Surface energy, mean nearest-neighbour distance, electron affinity and minimum direct gap of films that contain germanium

The table lists surface energy, mean nearest-neighbour distance, electron affinity and minimum direct gap for 15 films that contain germanium, calculated at the PBEsol level with GPAW 26.7.0.

```json
[
  {"crystal": "Cs2GeCl6(111)", "crystal structure": "Fm-3m", "film": "17.7 Å", "surface energy (J/m²)": 0.07, "mean nearest-neighbour distance (Å)": 2.5926, "electron affinity (eV)": 4.3, "minimum direct gap (eV)": 2.228},
  {"crystal": "RbGeCl3(100)", "crystal structure": "P2_1/m", "film": "10.9 Å", "surface energy (J/m²)": 0.11, "mean nearest-neighbour distance (Å)": 2.5164, "electron affinity (eV)": 2.2, "minimum direct gap (eV)": 3.728},
  {"crystal": "GePbSeS(100)", "crystal structure": "Pmn2_1", "film": "4.0 Å", "surface energy (J/m²)": 0.25, "mean nearest-neighbour distance (Å)": 2.6399, "electron affinity (eV)": 3.7, "minimum direct gap (eV)": 1.363},
  {"crystal": "GeS(11-20)", "crystal structure": "R3m", "film": "11.3 Å", "surface energy (J/m²)": 0.32, "mean nearest-neighbour distance (Å)": 2.4451, "electron affinity (eV)": 4.1, "minimum direct gap (eV)": 0.787},
  {"crystal": "Sc2GeTe2Se2(010)", "crystal structure": "Imm2", "film": "8.6 Å", "surface energy (J/m²)": 0.36, "mean nearest-neighbour distance (Å)": 2.6580, "electron affinity (eV)": 4.2, "minimum direct gap (eV)": 0.694},
  {"crystal": "Ge3Sn2Te3Se2(010)", "crystal structure": "Cm", "film": "6.3 Å", "surface energy (J/m²)": 0.39, "mean nearest-neighbour distance (Å)": 2.6549, "electron affinity (eV)": 4.3, "minimum direct gap (eV)": 0.206},
  {"crystal": "GeSe2(110)", "crystal structure": "I-42d", "film": "8.1 Å", "surface energy (J/m²)": 0.53, "mean nearest-neighbour distance (Å)": 2.2980, "electron affinity (eV)": 4.6, "minimum direct gap (eV)": 1.487},
  {"crystal": "Ge7C(11-20)", "crystal structure": "P3m1", "film": "3.8 Å", "surface energy (J/m²)": 0.57, "mean nearest-neighbour distance (Å)": 2.2294, "electron affinity (eV)": 4.4, "minimum direct gap (eV)": 0.465},
  {"crystal": "Si3Ge4C(11-20)", "crystal structure": "P3m1", "film": "3.7 Å", "surface energy (J/m²)": 0.62, "mean nearest-neighbour distance (Å)": 2.1655, "electron affinity (eV)": 4.2, "minimum direct gap (eV)": 0.739},
  {"crystal": "GeSnPbC(11-20)", "crystal structure": "R3m", "film": "8.1 Å", "surface energy (J/m²)": 0.68, "mean nearest-neighbour distance (Å)": 2.2947, "electron affinity (eV)": 4.0, "minimum direct gap (eV)": 0.359},
  {"crystal": "Si2Ge2SnC(100)", "crystal structure": "Imm2", "film": "3.6 Å", "surface energy (J/m²)": 0.73, "mean nearest-neighbour distance (Å)": 2.1348, "electron affinity (eV)": 4.0, "minimum direct gap (eV)": 0.792},
  {"crystal": "CdGeP2(110)", "crystal structure": "I-42d", "film": "6.1 Å", "surface energy (J/m²)": 0.75, "mean nearest-neighbour distance (Å)": 2.3462, "electron affinity (eV)": 4.9, "minimum direct gap (eV)": 0.558},
  {"crystal": "Si2GeC(100)", "crystal structure": "Pmn2_1", "film": "6.5 Å", "surface energy (J/m²)": 0.88, "mean nearest-neighbour distance (Å)": 1.9818, "electron affinity (eV)": 4.5, "minimum direct gap (eV)": 0.643},
  {"crystal": "Si6Ge3C(010)", "crystal structure": "Cm", "film": "7.5 Å", "surface energy (J/m²)": 1.36, "mean nearest-neighbour distance (Å)": 2.1947, "electron affinity (eV)": 4.6, "minimum direct gap (eV)": 0.262},
  {"crystal": "GeO2(100)", "crystal structure": "Pbcn", "film": "8.6 Å", "surface energy (J/m²)": 1.67, "mean nearest-neighbour distance (Å)": 1.8454, "electron affinity (eV)": 6.6, "minimum direct gap (eV)": 1.914}
]
```

Crystals with a larger mean nearest-neighbour distance mostly have a lower surface energy. Sc2GeTe2Se2(010) and Cs2GeCl6(111) run against this trend. The mean nearest-neighbour distance of Sc2GeTe2Se2(010) is larger (2.6580 Å against 2.5926 Å), but its surface energy is higher (0.36 J/m² against 0.07 J/m²). Ge3Sn2Te3Se2(010) and RbGeCl3(100) also deviate, since Ge3Sn2Te3Se2(010) has the larger mean nearest-neighbour distance (2.6549 Å vs. 2.5164 Å) but the higher surface energy (0.39 J/m² vs. 0.11 J/m²).